Point defects in crystals that contain sulfur compared by distance to the site's neighbours and density of states near the Fermi level

Below are the distance to the site's neighbours and density of states near the Fermi level of 10 point defects in crystals that contain sulfur. All values come from r2SCAN calculations run in VASP 6.6.1.

\begin{tabular}{lrrrr}
\hline
crystal & crystal structure & defect & mean distance to neighbours (Å) & DOS within 0.4 eV of the Fermi level (states/eV per atom) \\
\hline
Cu3SbS4 & I-42m & Pt-doped, cell of 32 atoms & 2.33 & 0.3 \\
TaPbS2 & P6\_3/mmc & Sb-doped, cell of 32 atoms & 2.87 & 0.3 \\
Cd4Se3S & Pm-3m & 6.25\% In & 2.78 & 0.1 \\
PaSO & half-Heusler & As-doped, cell of 24 atoms & 2.74 & 1.3 \\
CuS2 & Pa-3 & 6.25\% Se & 2.16 & 0.5 \\
TiS & NiAs type & 12.5\% Se & 2.56 & 0.6 \\
NiS & NiAs type & 16.7\% Cu & 2.48 & 0.7 \\
Zr2CS & P6\_3/mmc & Hf-doped, cell of 32 atoms & 2.29 & 0.2 \\
TiS2 & – & 11.1\% Ta, sheet & 2.44 & 0.3 \\
HfTeS & – & 25\% Br, sheet & 2.79 & 0.4 \\
\hline
\end{tabular}

For this set of crystals, knowing the distance to the site's neighbours tells us little about the density of states near the Fermi level.